Crystals of three elements, calculated densities

I calculated the densities for 12 crystals of three elements with LDA, using Quantum ESPRESSO 7.5, and list the results below. I did not calculate the mean atomic mass. It follows from the chemical formula.

| crystal | mean atomic mass (u) | density (g/cm³) |
|---|---|---|
| Al2GaN3 (Cmc2_1) | 28 | 4.355 |
| CaTiN2 (I-42d) | 29 | 3.553 |
| WMoN2 (P6_3/mmc) | 77 | 13.127 |
| CdZnS2 (P3m1) | 60 | 4.747 |
| Li2IBr (P4/mmm) | 55 | 4.207 |
| ZrHfSe4 (Pmmn) | 98 | 7.167 |
| ZrHfC2 (P4/mmm) | 73 | 9.964 |
| HfTaC2 (P4/mmm) | 96 | 14.086 |
| MnNiAg2 (P4/mmm) | 82 | 9.817 |
| SrClF (half-Heusler) | 47 | 3.705 |
| Nb6IrSn (Pm-3) | 109 | 10.584 |
| Zr2N2O (I4/mmm) | 45 | 4.369 |

The density ranges from 3.553 g/cm³ for CaTiN2 to 14.086 g/cm³ for HfTaC2. Crystals with a higher density mostly have a higher mean atomic mass as well. WMoN2 and ZrHfSe4 go against this: WMoN2 has the higher density of the two (13.127 g/cm³ against 7.167 g/cm³), yet its mean atomic mass is lower (77 u against 98 u). The volume per atom of ZrHfSe4 is 22.61 Å³, compared with 9.73 Å³ for WMoN2. Since density is mass per volume, this extra room more than makes up for the heavier atoms of ZrHfSe4, and ZrHfSe4 ends up the less dense of the two. I find a mean density of 10.406 g/cm³ for the 3 crystals that contain hafnium and of 6.496 g/cm³ for the remainder.